### Results for crystals that contain magnesium, elastic constant C11 and Debye temperature

Below you'll find elastic constant C11 and Debye temperature of 13 crystals that contain magnesium, as calculated with MACE-MPA-0 in MACE 0.3.16.

| crystal | structure | C11 (GPa) | elastic Debye temperature (K) |
|---|---|---|---|
| KMg9Co2 | P6/mmm | 48 | 273.4 |
| La2MgPb | P6_3/mmc | 51 | 142.8 |
| MgZn2CdTe4 | P3m1 | 62 | 186.7 |
| MgMnSe2 | R3m | 71 | 224.0 |
| MgAl | R-3m | 79 | 410.4 |
| Mg2AlCuS4 | I-42m | 79 | 361.1 |
| MgHgS2 | P-4m2 | 83 | 217.1 |
| MgSnTeS | P4/mmm | 90 | 246.9 |
| MgCdSe2 | P-3m1 | 90 | 223.3 |
| BaMg2P2 | P-3m1 | 108 | 388.5 |
| LaMgNO | P4/mmm | 182 | 444.1 |
| MgZnO2 | P-6m2 | 188 | 486.9 |
| Mg2ZnGeO4 | P4/mmm | 190 | 488.2 |

Mostly, the crystals with a higher Debye temperature also show a higher elastic constant C11. Compare KMg9Co2 with MgHgS2: KMg9Co2 has the higher Debye temperature, 273.4 K against 217.1 K, while its elastic constant C11 of 48 GPa is lower than the 83 GPa of MgHgS2. The highest elastic constant C11 in the table belongs to Mg2ZnGeO4 at 190 GPa, and the lowest to KMg9Co2 at 48 GPa.